Using PBE in CP2K 2026.2, we calculated the volume per atom, formation energy and density of states near the Fermi level of 10 crystals of space group P6_3/mmc, and the results are listed below.

```
crystal,volume per atom (Å³),formation energy (eV/atom),DOS within 0.2 eV of the Fermi level (states/eV per atom)
La2Ge,29.485,-0.52,1.5
Sc2In,23.267,-0.38,1.4
PdSb,26.037,-0.06,0.7
NiIrGe,13.821,-0.07,0.6
Ta3C2,13.300,-0.44,0.6
BaReO3,15.605,-1.95,0.5
TaC,13.015,-0.53,0.4
Zr2AlC,17.396,-0.72,0.3
Al3Ir,15.531,-0.65,0.2
Zr3C2,16.070,-0.78,0.2
```

The table spans formation energy values from −1.95 eV/atom for BaReO3 up to −0.06 eV/atom for PdSb. In most cases, the crystals with a higher formation energy also show a higher density of states near the Fermi level. Exceptions exist. Take NiIrGe: its formation energy, −0.07 eV/atom, is higher than that of La2Ge, −0.52 eV/atom. Yet its density of states near the Fermi level, 0.6 states/eV per atom, is lower than that of La2Ge, 1.5 states/eV per atom. A similar formation energy does not guarantee a similar density of states near the Fermi level. For La2Ge the values are −0.52 eV/atom and 1.5 states/eV per atom, for TaC they are −0.53 eV/atom and 0.4 states/eV per atom.

PBE usually gives volumes slightly larger than measured, so densities come out slightly too low.